**Computed surface energy and mean nearest-neighbour distance of films with (100) faces**

The surface energy and mean nearest-neighbour distance shown here were obtained from PET-MAD-S 1.6 calculations in UPET for 13 films with (100) faces.

```
crystal        crystal structure    film  surface energy (J/m²)  mean nearest-neighbour distance (Å)
Cd2SeS(100)               Pmn2_1   4.2 Å                    0.3                                 2.49
Sn(100)                     Imma   8.6 Å                    0.4                                 3.01
Al5As4P(100)                Imm2   4.0 Å                    0.7                                 2.36
NaZn2Ga2(100)             I4/mmm   4.0 Å                    0.7                                 2.56
Ag(100)                     C2/m  10.3 Å                    1.1                                 2.84
TiWO4(100)                  Pmma   7.9 Å                    1.2                                 1.85
LaNi2Ge2(100)             I4/mmm   4.2 Å                    1.3                                 2.40
Ru2AsP(100)               Pmn2_1   9.6 Å                    1.5                                 2.34
RuWO4(100)                  Cmmm  10.2 Å                    1.7                                 1.91
SnSiO4(100)               Pmn2_1   4.4 Å                    1.8                                 1.73
Ir2B3(100)                  C2/m   5.2 Å                    1.8                                 1.99
RuAs2(100)                  Pnnm   8.1 Å                    2.1                                 2.41
AlGa4N5(100)                 I-4   7.1 Å                    3.7                                 1.84
```

Crystals with a higher surface energy tended to have a smaller mean nearest-neighbour distance. An exception to this was RuAs2(100): its surface energy (2.1 J/m²) was higher than that of TiWO4(100) (1.2 J/m²), but its mean nearest-neighbour distance (2.41 Å) was larger than that of TiWO4(100) (1.85 Å).